Young's modulus and elastic constant C11 were calculated for 10 crystals that contain zirconium with PBE+D3(BJ) in VASP 6.6.1 and are collected below.

| crystal | structure | Young's modulus (GPa) | C11 (GPa) |
|---|---|---|---|
| ZrTeSe | P3m1 | 57.63 | 83 |
| ZrS2 | P6_3mc | 57.96 | 135 |
| ZrHfSe3S | P3m1 | 65.19 | 121 |
| ZrHfSe4 | P-3m1 | 65.56 | 118 |
| ZrWS4 | P-6m2 | 65.98 | 167 |
| ZrHfSe2S2 | P3m1 | 66.08 | 129 |
| Zr3SeS5 | P3m1 | 67.17 | 133 |
| ZrTi2S6 | P-3m1 | 75.89 | 139 |
| ZrO2 | CdI2 type | 97.03 | 352 |
| ZrSiTe | P4/nmm | 144.54 | 202 |

Of all entries, ZrO2 has the highest elastic constant C11 and ZrTeSe the lowest (352 GPa and 83 GPa). In most rows a higher elastic constant C11 goes with a higher Young's modulus. Exception: ZrS2 has the higher elastic constant C11 (135 GPa vs 118 GPa for ZrHfSe4), but its Young's modulus is lower (57.96 GPa vs 65.56 GPa). ZrWS4 against Zr3SeS5 is a further case. The elastic constant C11 of ZrWS4 is higher (167 GPa against 133 GPa), while its Young's modulus, at 65.98 GPa, is lower than the 67.17 GPa found for Zr3SeS5.